Runs in VASP 6.6.1 with PBEsol gave the effective hole mass and mean nearest-neighbour distance of the 12 crystals that contain aluminium listed in the table. The column for mean atomic mass came from the chemical formula alone, not from any calculation.

| crystal | structure | hole mass (mₑ) | mean nearest-neighbour distance (Å) | mean atomic mass (u) |
|---|---|---|---|---|
| LuYAl2O6 | P3m1 | 1.245 | 1.9479 | 41 |
| ScAl3O6 | R32 | 1.166 | 1.9096 | 22 |
| Sc3Al2InN6 | C2 | 0.500 | 2.1190 | 32 |
| Al3CuAs2S2 | P-4m2 | 0.435 | 2.3514 | 45 |
| Al3CuAs2Se2 | P-4m2 | 0.347 | 2.4245 | 57 |
| Al2GaIn3N6 | P31m | 0.336 | 1.9600 | 46 |
| AlGa2P3 | Cmc2_1 | 0.310 | 2.3542 | 43 |
| AlIn2P3 | Cc | 0.272 | 2.4245 | 58 |
| Al3InAs2P2 | Amm2 | 0.246 | 2.4196 | 51 |
| Al2GaIn4P7 | R3m | 0.222 | 2.4238 | 57 |
| Al4Sb2AsP | Cm | 0.210 | 2.4766 | 57 |
| AlGaIn2As2P2 | Pmm2 | 0.127 | 2.4505 | 67 |

At the top of the range for mean nearest-neighbour distance stood Al4Sb2AsP with 2.4766 Å, and at the bottom stood ScAl3O6 with 1.9096 Å. Crystals with a higher mean atomic mass mostly had a larger mean nearest-neighbour distance as well. Against this tendency, the mean nearest-neighbour distance of Al2GaIn3N6 (1.9600 Å) was smaller than that of AlGa2P3 (2.3542 Å), even though Al2GaIn3N6 had the higher mean atomic mass (46 u against 43 u). For AlIn2P3 and Al4Sb2AsP the tendency did not hold either. The mean atomic mass was 58 u for AlIn2P3 and 57 u for Al4Sb2AsP, so the mean atomic mass of AlIn2P3 was higher. The mean nearest-neighbour distance was 2.4245 Å for AlIn2P3 and 2.4766 Å for Al4Sb2AsP, so the mean nearest-neighbour distance of AlIn2P3 was smaller.

These calculations did not show whether all of these crystals can be made. Some of them exist only on paper.